## A table of mean nearest-neighbour distance, density and band gap for crystals that contain bromine

This table lists the mean nearest-neighbour distance, density and band gap of 16 crystals that contain bromine. The values were calculated with rev-vdW-DF2 in CP2K 2026.2. The mean atomic mass is not a calculated result. It follows directly from the chemical formula.

```
crystal              structure  mean nearest-neighbour distance (Å)  density (g/cm³)  band gap (eV)  mean atomic mass (u)
TaSbBr                    P3m1                                 2.78              8.8           0.00                127.54
Cs2PdI2Br4              I4/mmm                                 2.89              4.9           0.15                105.07
Cs2Pb2Br3Cl3              R-3m                                 3.15              4.3           1.86                102.63
SrPbBr4                 P4/nmm                                 3.04              5.3           2.32                102.41
WPBr                     P-6m2                                 2.57              8.6           0.00                 98.24
Cs2CaSnBr6              P4/mmm                                 3.11              3.9           1.26                 90.40
Ge4Sb3Br3               P2_1/m                                 2.69              5.0           0.00                 89.55
CsGeBr3       cubic perovskite                                 3.01              4.3           0.71                 89.05
WMoP2Br2                 P-6m2                                 2.57              7.3           0.00                 83.59
Ta2PBrN2                    Pc                                 2.21              7.3           0.00                 83.47
CsRbPdBr5F                Imm2                                 2.65              4.4           0.41                 82.59
ScBr2                 fluorite                                 2.92              4.4           0.00                 68.25
Sr2BrN                    R-3m                                 2.80              4.5           1.84                 67.29
NbBrN                     P3m1                                 2.29              5.8           0.00                 62.27
SrHBr                   P4/nmm                                 2.75              4.3           4.05                 56.18
NaBr                 rock salt                                 2.97              3.2           4.04                 51.45
```

Of the crystals in the table, 3 contain strontium. Their mean band gap is 2.74 eV. The mean band gap of all others is 0.65 eV. The columns for band gap and density show a trend. The density mostly decreases as the band gap increases. One exception can be seen when SrPbBr4 is compared with CsRbPdBr5F. SrPbBr4 has the larger band gap, 2.32 eV against 0.41 eV. But its density is higher, 5.3 g/cm³ against 4.4 g/cm³.